This table reports the density of states near the Fermi level, net spin moment per atom and Fermi velocity of 9 crystals of three elements, calculated with r2SCAN using VASP. The geometries used here come from an earlier relaxation with PBEsol.

```
crystal,structure,DOS within 0.2 eV of the Fermi level (states/eV per atom),net moment per atom (μB),mean Fermi velocity (×10⁵ m/s)
LiErAg2,P4/mmm,1.36,0.7,2.485
FePdPt2,I4/mmm,0.68,1.0,3.900
TbZn2In,Heusler,0.51,1.5,3.288
AlCoCu2,P4mm,0.49,0.2,4.513
ZrCrN2,P4/mmm,0.32,0.8,6.089
FeCoCu,P3m1,1.00,1.5,2.714
Mn2PCl,R-3m,0.57,1.6,3.230
CoNi2Ru,P3m1,1.13,0.8,2.850
MnNiSe2,R-3m,0.76,1.4,4.058
```

With 1.36 states/eV per atom, LiErAg2 shows the highest density of states near the Fermi level in the table, while the lowest density of states near the Fermi level, 0.32 states/eV per atom, belongs to ZrCrN2. Moving to entries with a higher Fermi velocity, one usually finds that the density of states near the Fermi level is lower. One deviation concerns MnNiSe2 and TbZn2In, where the Fermi velocity is higher for MnNiSe2 (4.058 ×10⁵ m/s, compared with 3.288 ×10⁵ m/s for TbZn2In) but the density of states near the Fermi level of MnNiSe2 (0.76 states/eV per atom) is higher than that of TbZn2In (0.51 states/eV per atom).